**Calculated mean nearest-neighbour distance and density of crystals of space group Pmmm that contain oxygen**

For 8 crystals of space group Pmmm that contain oxygen, the table lists mean nearest-neighbour distance and density as calculated at the PET-OMat-S level in UPET. Note on the table: the mean atomic mass is taken from the formula and is not a calculated quantity.

| crystal | mean atomic mass (u) | mean nearest-neighbour distance (Å) | density (g/cm³) |
|---|---|---|---|
| Cr3SiO8 | 26.01 | 1.863 | 4.548 |
| SiGe3O8 | 31.16 | 1.863 | 5.550 |
| Cr3GeO8 | 29.72 | 1.919 | 4.975 |
| Cr3SnO8 | 33.56 | 1.951 | 5.208 |
| TiNb2VO8 | 34.38 | 2.009 | 4.912 |
| ZrHfTi2O8 | 41.12 | 2.019 | 5.763 |
| TaNb3O8 | 48.97 | 2.037 | 6.652 |
| Ba2Hf2SO5 | 74.37 | 2.290 | 7.395 |

- Where the density is higher, the mean atomic mass tends to be higher too.
- SiGe3O8 goes against this. Its density is higher than that of TiNb2VO8 (5.550 g/cm³ against 4.912 g/cm³), yet its mean atomic mass is lower (31.16 u against 34.38 u).
- TiNb2VO8 is less dense than SiGe3O8 even though its atoms are heavier. The reason is that they take up more room, with a volume per atom of 11.6 Å³ against 9.3 Å³, and density is the mean atomic mass divided by the volume per atom.
- Down the group, the density grows steadily: Cr3SiO8 4.548 g/cm³, Cr3GeO8 4.975 g/cm³, Cr3SnO8 5.208 g/cm³.
- The density ranges from 4.548 g/cm³ for Cr3SiO8 to 7.395 g/cm³ for Ba2Hf2SO5.